### Crystals of space group P4/mmm: formation energy and density

Calculations with SevenNet-l3i5 in SevenNet 0.13.0 gave the formation energy and density shown here for 8 crystals of space group P4/mmm.

| crystal | formation energy (eV/atom) | density (g/cm³) |
|---|---|---|
| CoNi | -0.0247 | 9.00 |
| Fe5Co4Pt | -0.1220 | 10.57 |
| Ga2FePt | -0.3138 | 12.05 |
| Al4CuRh | -0.4424 | 4.48 |
| Al4Fe2CoRh | -0.6393 | 6.43 |
| Mg2ZnCdS4 | -0.9315 | 3.97 |
| BaCaNb2O6 | -2.7096 | 5.52 |
| Al2GaF9 | -3.2560 | 3.22 |

Where the formation energy is higher, the density is mostly higher as well. An exception is CoNi: its formation energy is higher than that of Ga2FePt (-0.0247 eV/atom against -0.3138 eV/atom), but its density is lower (9.00 g/cm³ against 12.05 g/cm³). Averaged over the 3 crystals that contain iron, the density is 9.68 g/cm³. Over the others it is 5.24 g/cm³. The density is highest for Ga2FePt (12.05 g/cm³) and lowest for Al2GaF9 (3.22 g/cm³).